**Computed density, mean nearest-neighbour distance, band gap and formation energy for crystals that contain antimony**

This table gathers 12 crystals that contain antimony and gives the density, mean nearest-neighbour distance, band gap and formation energy of each, as r2SCAN predicts them in VASP.

| crystal | structure | density (g/cm³) | mean nearest-neighbour distance (Å) | band gap (eV) | formation energy (eV/atom) |
|---|---|---|---|---|---|
| Al4SbAsP2 | P-42m | 3.29 | 2.441 | 0.890 | -0.54 |
| K2Sb4S7 | C2/c | 3.61 | 2.565 | 1.763 | -0.67 |
| Cs2Mg2SbP | P4mm | 3.95 | 3.076 | 1.321 | -0.73 |
| Nb2SbPO10 | Pm | 4.27 | 1.779 | 0.867 | -2.17 |
| Al2Ga2Sb3P | Cmm2 | 4.57 | 2.514 | 0.476 | -0.29 |
| Al2GaSb3 | Cc | 4.62 | 2.662 | 0.998 | -0.24 |
| Sr4Sb2O | I4/mmm | 4.70 | 2.861 | 1.326 | -1.83 |
| Al2B3Sb5 | R3m | 5.13 | 2.377 | 0.000 | 0.27 |
| Ga3Sb2P | Imm2 | 5.21 | 2.464 | 0.493 | -0.29 |
| AlGaIn2Sb3As | Amm2 | 5.25 | 2.629 | 0.265 | -0.27 |
| GaInSbAs | Ima2 | 5.51 | 2.587 | 0.000 | -0.28 |
| Sb3N5 | Imm2 | 6.71 | 2.017 | 0.445 | 0.59 |

Between Nb2SbPO10, at -2.17 eV/atom, and Sb3N5, at 0.59 eV/atom, lie the formation energies of all the other crystals. Crystals with a higher formation energy mostly have a smaller band gap. With a formation energy of -0.24 eV/atom, Al2GaSb3 outranks Al2Ga2Sb3P at -0.29 eV/atom. Its band gap, however, comes out larger: 0.998 eV for Al2GaSb3 against 0.476 eV for Al2Ga2Sb3P.